## Density of states near the Fermi level and Fermi velocity for crystals of three elements, as calculated

Calculations with PBEsol in GPAW 26.7.0 give the density of states near the Fermi level and Fermi velocity for the 8 crystals of three elements in the table below. We did not relax the structures with the same method: that step had already been done with LDA. Unlike the other columns, the mean atomic mass needs no calculation of this kind, since the formula alone fixes it.

<table>
<tr><th>crystal</th><th>structure</th><th>DOS within 0.2 eV of the Fermi level (states/eV per atom)</th><th>mean atomic mass (u)</th><th>mean Fermi velocity (×10⁵ m/s)</th></tr>
<tr><td>Hg2AsCl</td><td>R3m</td><td>0.168</td><td>127.9</td><td>3.86</td></tr>
<tr><td>Hf2CN</td><td>P-3m1</td><td>0.287</td><td>95.7</td><td>5.53</td></tr>
<tr><td>AlCuPt2</td><td>P4/mmm</td><td>0.181</td><td>120.2</td><td>6.11</td></tr>
<tr><td>TaMoN2</td><td>P-3m1</td><td>0.383</td><td>76.2</td><td>6.31</td></tr>
<tr><td>SnPbSb2</td><td>R3m</td><td>0.528</td><td>142.4</td><td>9.37</td></tr>
<tr><td>SiGe2Pb</td><td>P2</td><td>0.438</td><td>95.1</td><td>9.57</td></tr>
<tr><td>GaSiGe2</td><td>P2</td><td>0.354</td><td>60.8</td><td>10.69</td></tr>
<tr><td>AgAuSb2</td><td>Cmmm</td><td>0.389</td><td>137.1</td><td>12.19</td></tr>
</table>

There is a tendency for the Fermi velocity and the density of states near the Fermi level to rise together: crystals with a higher Fermi velocity usually have a higher density of states near the Fermi level. GaSiGe2 and SnPbSb2 go against this. Although GaSiGe2 has the higher Fermi velocity of the two (10.69 ×10⁵ m/s and 9.37 ×10⁵ m/s), its density of states near the Fermi level of 0.354 states/eV per atom is lower than the 0.528 states/eV per atom of SnPbSb2. The Fermi velocity ranges from 3.86 ×10⁵ m/s for Hg2AsCl up to 12.19 ×10⁵ m/s for AgAuSb2.